A table of density, volume per atom and formation energy for crystals that contain germanium

In this example, UPET and PET-OMat-S were used to calculate the density, volume per atom and formation energy for 11 crystals that contain germanium, and the results are collected in the table below. The column with the mean atomic mass is worked out from the formula and is not an output of the calculations.

```
crystal      structure  mean atomic mass (u)  density (g/cm³)  volume per atom (Å³)  formation energy (eV/atom)
SiGePb2           C2/m                 128.8             7.24                 29.54                        0.26
SiGeSn            C2/m                  73.1             4.63                 26.24                        0.08
SiGe2             C2/m                  57.8             4.26                 22.55                        0.01
LaCuGe        P6_3/mmc                  91.7             6.91                 22.04                       -0.67
Li4SiGeS6           Cm                  26.7             2.18                 20.37                       -0.99
Si3Ge2Sn2C3        R3m                  50.3             4.89                 17.08                        0.43
CoGe2           rutile                  68.1             6.64                 17.03                       -0.08
GeSn3C4             Pm                  59.6             6.23                 15.88                        0.73
Ni2Pt2SiGe3         Pm                  94.2            10.54                 14.84                       -0.43
NiPd2RuGe2       P-4m2                  86.3             9.74                 14.72                       -0.32
V3GeN             Cmcm                  47.9             6.64                 11.98                       -0.76
```

The highest density belongs to Ni2Pt2SiGe3, at 10.54 g/cm³. At the other end sits Li4SiGeS6, whose density of 2.18 g/cm³ is the lowest in the table. As a general pattern, the density tends to be higher where the mean atomic mass is higher. Some crystals may not follow it.

Exceptions do occur, such as SiGeSn compared with V3GeN. With 73.1 u against 47.9 u, SiGeSn has the higher mean atomic mass, but its density (4.63 g/cm³) is lower than that of V3GeN (6.64 g/cm³). How can SiGeSn be less dense than V3GeN when its atoms are heavier? Each atom takes up more room, 26.24 Å³ against 11.98 Å³. Since density is mean atomic mass over volume per atom, that difference in volume is what decides it.